## Results for crystals with the half-Heusler structure: mean nearest-neighbour distance, density and Young's modulus

Calculations with PBE in GPAW give the mean nearest-neighbour distance, density and Young's modulus of 12 crystals with the half-Heusler structure, collected in the table.

| crystal | mean nearest-neighbour distance (Å) | density (g/cm³) | Young's modulus (GPa) |
|---|---|---|---|
| TaFeSb | 2.58 | 11.28 | 231 |
| PtMoSi | 2.56 | 10.20 | 15 |
| TaNiSi | 2.46 | 9.75 | 192 |
| ScAuSn | 2.82 | 8.70 | 114 |
| NbNiSi | 2.45 | 6.55 | 189 |
| VNiSi | 2.38 | 5.53 | 192 |
| TiFeP | 2.38 | 5.38 | 179 |
| LiAgS | 2.61 | 4.48 | 51 |
| LiScSn | 2.74 | 4.47 | 80 |
| KInSn | 3.23 | 4.37 | 30 |
| RbKTe | 3.65 | 2.80 | 15 |
| KNaSe | 3.18 | 2.37 | 18 |

Going down the group for the varied element, the Young's modulus changes direction along the way (VNiSi 192 GPa, NbNiSi 189 GPa, TaNiSi 192 GPa). In most cases, the mean nearest-neighbour distance is smaller where the Young's modulus is higher. Compared with TiFeP, TaFeSb has a higher Young's modulus, 231 GPa against 179 GPa, and nevertheless a larger mean nearest-neighbour distance, 2.58 Å against 2.38 Å.